The minimum direct gaps of crystals that contain oxygen

The table below lists the minimum direct gaps of 11 crystals that contain oxygen, calculated with AM05 in Quantum ESPRESSO 7.5. The geometries had been optimized with PBEsol prior to the calculations reported here. The mean atomic mass in the table is not a calculated result but follows directly from the chemical formula.

```
crystal             minimum direct gap (eV)  mean atomic mass (u)
BaPbO3 (Imma)                          0.28                  78.5
CaAlPbBiO6 (F-43m)                     0.33                  57.9
GeO2 (rutile)                          1.42                  34.9
Sr2NbBiO6 (Pmm2)                       2.06                  57.3
Sr3Ti2O7 (I4/mmm)                      2.19                  39.2
ZrO2 (P4_2/mnm)                        3.61                  41.1
CdCO3 (R-3c)                           3.78                  34.5
NaLiTa2O6 (R3)                         4.61                  48.8
CaCO3 (R-3c)                           5.12                  20.0
SiO2 (C222_1)                          5.72                  20.0
AlHO2 (Pnma)                           5.97                  15.0
```

A crystal with a larger minimum direct gap usually has a lower mean atomic mass, with some exceptions. The trend does not hold for NaLiTa2O6 and GeO2. Although the minimum direct gap of NaLiTa2O6 is larger, at 4.61 eV compared with 1.42 eV, its mean atomic mass is higher: 48.8 u against 34.9 u. Among these crystals, AlHO2 has the largest minimum direct gap, at 5.97 eV, and BaPbO3 the smallest, at 0.28 eV.